The table contains 13 crystals of two elements together with their mean nearest-neighbour distance and minimum direct gap, which were calculated with PBEsol+D3 in SIESTA. The column with the mean atomic mass was added from the formulas and was not an output of the calculations.

| crystal | mean atomic mass (u) | mean nearest-neighbour distance (Å) | minimum direct gap (eV) |
|---|---|---|---|
| CO2 (C2/c) | 15 | 1.3781 | 7.0 |
| CO2 (P6_222) | 15 | 1.3956 | 6.2 |
| BeO (P4_2/mnm) | 13 | 1.6108 | 7.1 |
| GaN (wurtzite) | 42 | 1.9453 | 2.0 |
| AlN (NiAs type) | 20 | 2.0379 | 5.2 |
| CdP2 (Pna2_1) | 58 | 2.2782 | 1.8 |
| NaF (rock salt) | 21 | 2.2986 | 6.3 |
| NaH (rock salt) | 12 | 2.3668 | 4.6 |
| MgS (P6_3mc) | 28 | 2.4451 | 3.5 |
| MgCl2 (CdI2 type) | 32 | 2.5068 | 5.5 |
| InS (C2/m) | 73 | 2.5493 | 1.2 |
| Li3Sb (Fm-3m) | 36 | 2.7812 | 2.6 |
| CaI2 (P6_3mc) | 98 | 3.0942 | 4.1 |

When the crystals were compared, those with a higher mean atomic mass mostly had a smaller minimum direct gap. NaF and NaH went against this. With 21 u, NaF had a higher mean atomic mass than NaH, which had 12 u. Even so, the minimum direct gap of NaF, 6.3 eV, was larger than that of NaH, 4.6 eV. The mean minimum direct gap was 6.8 eV for the 3 crystals that contain oxygen and 3.7 eV for the remaining ones.